### Calculated distance to the site's neighbours and change in volume per atom for point defects in crystals that contain calcium

For 6 point defects in crystals that contain calcium I calculated the distance to the site's neighbours and change in volume per atom with PET-OMat-S, using UPET 0.3.1, and collected the results in the table below.

```
crystal   crystal structure                      defect  mean distance to neighbours (Å)  change in volume (%)
CaPtB2O6                R-3  Sb-doped, cell of 40 atoms                           2.0153                   0.6
CaTiGeO5               C2/c   V-doped, cell of 32 atoms                           1.9781                  -0.6
CaZn3O4                 R3m                     6.25% F                           2.2272                   1.8
CaSi2                  R-3m  As-doped, cell of 24 atoms                           2.4785                   1.1
Ca2Ni6P5             I4/mmm                      20% As                           2.3971                   3.1
CaCuP              P6_3/mmc  Zn-doped, cell of 24 atoms                           2.3626                   1.1
```

Looking down the columns, crystals with a larger change in volume per atom usually also show a larger distance to the site's neighbours. CaZn3O4 with 6.25% F and As-doped CaSi2 go against the trend. The change in volume per atom is larger for CaZn3O4 with 6.25% F (1.8 % versus 1.1 %), but the distance to the site's neighbours of CaZn3O4 with 6.25% F (2.2272 Å) is smaller than that of As-doped CaSi2 (2.4785 Å). The 3 crystals that contain oxygen have a mean change in volume per atom of 0.6 %, and the rest have a mean of 1.8 %.